Calculated change in volume per atom and distance to the site's neighbours of point defects in crystals that contain oxygen

PET-OMat-S calculations in UPET gave the change in volume per atom and distance to the site's neighbours listed here for 12 point defects in crystals that contain oxygen.

```
crystal,crystal structure,defect,change in volume (%),mean distance to neighbours (Å)
YH3O3,P6_3,"Sc-doped, cell of 28 atoms",-2.0,2.41
Zr3HfO8,Amm2,"Lu-doped, cell of 24 atoms",0.9,2.23
Mg4CdO5,I4/m,"Cu-doped, cell of 40 atoms",-2.0,2.20
BaSrTi2O6,Cm,"Sc-doped, cell of 30 atoms",1.6,2.11
MgHfTiO5,C2/m,"Zr-doped, cell of 48 atoms",0.2,2.10
MgZn2CdO4,Pm,12.5% N,0.5,2.07
LiTaO3,R3c,4.17% N,0.8,2.07
HfSnO4,P-4m2,"Ta-doped, cell of 24 atoms",-0.4,2.00
In2SiGeO7,Cm,"Sn-doped, cell of 44 atoms",1.5,1.96
GaBO3,R-3c,"Sn-doped, cell of 40 atoms",4.7,1.95
SnC3O8,C2,"Al-doped, cell of 24 atoms",7.1,1.81
YPO4,I4_1/amd,"As-doped, cell of 36 atoms",1.9,1.71
```

The distance to the site's neighbours ranges from 1.71 Å for As-doped YPO4 to 2.41 Å for Sc-doped YH3O3. Crystals with a larger distance to the site's neighbours mostly have a smaller change in volume per atom.

Lu-doped Zr3HfO8 goes against this: its distance to the site's neighbours is larger than that of Ta-doped HfSnO4 (2.23 Å against 2.00 Å), yet its change in volume per atom is larger (0.9 % against -0.4 %). Sc-doped BaSrTi2O6 and MgZn2CdO4 with 12.5% N likewise run against the trend, since the distance to the site's neighbours of Sc-doped BaSrTi2O6 is larger, 2.11 Å compared with 2.07 Å, while its change in volume per atom is larger, 1.6 % compared with 0.5 %.